# Calculated minimum direct gap and lattice parameter a of crystals of space group P4mm

For 9 crystals of space group P4mm, the minimum direct gap and lattice parameter a were determined by calculation. The method was WC and the code was GPAW.

```
crystal    minimum direct gap (eV)  a (Å)
BaTaNO2                       0.96   4.06
SrTaNO2                       0.98   3.98
CaTaNO2                       1.50   3.88
BaTiO3                        2.18   3.97
BaSrTi2O6                     2.20   3.94
Sr2ZrTiO6                     2.29   4.00
KNbO3                         2.45   3.96
HfPbO3                        2.56   4.11
NaNbO3                        2.58   3.91
```

Within this set, the lattice parameter a shows no evident dependence on the minimum direct gap. NaNbO3 shows the largest minimum direct gap of the set (2.58 eV). At the other end lies BaTaNO2, with 0.96 eV.